Results for crystals of space group R3m: band gap, density and volume per atom

We calculated the band gap, density and volume per atom of 14 crystals of space group R3m with r2SCAN+rVV10, using the unnamed code, and the results are given below. The mean atomic mass came from the formula, not from the calculations.

```
crystal,band gap (eV),mean atomic mass (u),density (g/cm³),volume per atom (Å³)
Al2O3,5.058,20.39,3.763,8.998
Si2GeC,0.000,35.20,3.877,15.079
CoNiPdIrSi8,0.000,53.41,6.332,14.007
CoNiPdPtSi8,0.000,53.65,6.278,14.191
CuPdSi3Ge,0.000,54.48,5.741,15.757
Sc2TeS2,0.307,56.33,3.958,23.629
WO2,1.152,71.95,10.588,11.284
SiPbP2,0.513,74.31,4.728,26.100
Ga2In3As3P2,0.321,77.06,5.155,24.825
Si3Sn2Pb2C3,0.000,77.21,7.003,18.307
SiPbAs2,0.163,96.28,5.517,28.978
Mg2Cd3Te5,1.612,102.38,4.983,34.120
GePb4C3,0.000,117.18,9.091,21.405
SiPbSb2,0.000,119.70,5.630,35.308
```

On the whole, the mean atomic mass rose with the volume per atom, though not in every case. One exception was Si2GeC: its volume per atom was larger than that of WO2 (15.079 Å³ against 11.284 Å³), yet its mean atomic mass was lower (35.20 u against 71.95 u). The volume per atom ranged from 8.998 Å³ for Al2O3 to 35.308 Å³ for SiPbSb2.